**Crystals that contain cadmium compared by densities**

We calculated the densities of 13 crystals that contain cadmium with PBE, using VASP 6.6.1, and collect the values below. The mean atomic mass column is computed from the chemical formula alone.

```
crystal,structure,mean atomic mass (u),density (g/cm³)
Cd3HgTe4,P-4m2,131,5.97
MgCd3Se4,P4/mmm,85,6.07
CdSe2,P4/mmm,90,5.91
Be3CdSe4,P-43m,57,4.68
Be3CdS4,P3m1,33,3.25
CdTe,rock salt,120,6.92
KCd2P2,I4/mmm,65,4.46
HfCd2,P4/nmm,134,10.02
BeCd3Te4,P-43m,107,5.50
BeCd2S3,P2_1,55,4.26
BeCdO2,P3_121,38,5.97
CdSb2O4,P-1,60,5.83
CdO5,F-43m,32,5.21
```

As the mean atomic mass grows, the density tends to grow with it, though not in every case. KCd2P2 and BeCdO2 go against this tendency. KCd2P2 has the higher mean atomic mass (65 u against 38 u), yet its density, 4.46 g/cm³, is lower than that of BeCdO2, 5.97 g/cm³. Despite its heavier atoms, KCd2P2 has a lower density than BeCdO2, because each atom in KCd2P2 occupies 24.3 Å³ while each atom in BeCdO2 occupies 10.7 Å³. Averaged over the 5 crystals that contain beryllium, the density is 4.73 g/cm³. The remaining crystals average 6.30 g/cm³.

Densities from PBE are usually slightly too low, as the volumes it gives are slightly larger than measured.